**Calculated formation energy, maximum zone-centre phonon frequency without LO shift and mean nearest-neighbour distance of crystals that contain thallium**

For 14 crystals that contain thallium, I calculated the formation energy, maximum zone-centre phonon frequency without LO shift and mean nearest-neighbour distance with PBEsol as implemented in the unnamed code. The results are collected in the following table.

```
crystal	structure	formation energy (eV/atom)	max. phonon at Γ, no LO shift (cm⁻¹)	mean nearest-neighbour distance (Å)
Tl3AsSe3	R3m	-0.262	232.74	2.72
TlAgTe	Pnma	-0.168	142.06	2.94
Tl2CuAgS4	I-4	-0.209	286.22	2.37
RbTlTe2	P6_3/mmc	-0.360	119.27	3.21
RbTlTe	Pnma	-0.615	107.32	3.31
Tl2CuAuO2	C2/m	-0.348	620.81	2.08
GaTlCu2S4	I-42m	-0.435	352.75	2.32
TlAgHg2Te4	I-42m	-0.105	144.83	2.78
TlCuSe2	I-42d	-0.204	203.49	2.47
Ti12Zn2TlSn	P-6m2	-0.143	272.46	2.85
KTlPb2I6	P4/mmm	-0.832	123.49	3.34
CeTl3F6	Fm-3m	-2.446	432.81	2.50
Cr2Tl	I4/mmm	0.562	333.82	2.54
TlBiO3	Pbcm	-0.624	661.32	2.12
```

In this set, the mean nearest-neighbour distance is largest for KTlPb2I6 and smallest for Tl2CuAuO2. As a rule, though with some exceptions, I find a smaller mean nearest-neighbour distance for crystals whose maximum zone-centre phonon frequency without LO shift is higher. The tendency does not hold for Ti12Zn2TlSn and TlCuSe2. The maximum zone-centre phonon frequency without LO shift of Ti12Zn2TlSn is higher (272.46 cm⁻¹, against 203.49 cm⁻¹ for TlCuSe2). Its mean nearest-neighbour distance is larger (2.85 Å, against 2.47 Å).